We look at 15 crystals that contain oxygen in this table. The columns hold the band gap, density and mean nearest-neighbour distance. Every value was calculated with SIESTA 5.4.2 using PBE.

```
crystal,band gap (eV),density (g/cm³),mean nearest-neighbour distance (Å)
BAsO4 (I-4),3.984,3.52,1.53
LiO2 (Pnnm),0.000,2.39,1.59
AlGaO3 (Pmn2_1),2.287,3.46,1.76
Ti2ZnNiO6 (R3),1.295,5.03,1.91
Mn6O (P-31m),0.000,8.02,1.95
TiTa2VO8 (P2/m),0.000,7.15,1.99
HfWO4 (Pc),0.000,10.53,2.06
NaLiTa2O6 (Cmmm),2.227,6.81,2.08
ScInCdO4 (R3m),1.204,5.57,2.14
SrCuO2 (P4/mmm),0.000,5.54,2.15
Sr2TiNbO6 (P4/mmm),0.000,5.30,2.15
AgNbO3 (cubic perovskite),1.303,6.46,2.17
SrSnO3 (Imma),1.341,6.02,2.19
SnPb2O4 (I4/mmm),1.725,8.80,2.20
MnCdO2 (Pmmm),0.000,6.62,2.32
```

Now compare band gap and density. In this table there is no clear relation between them.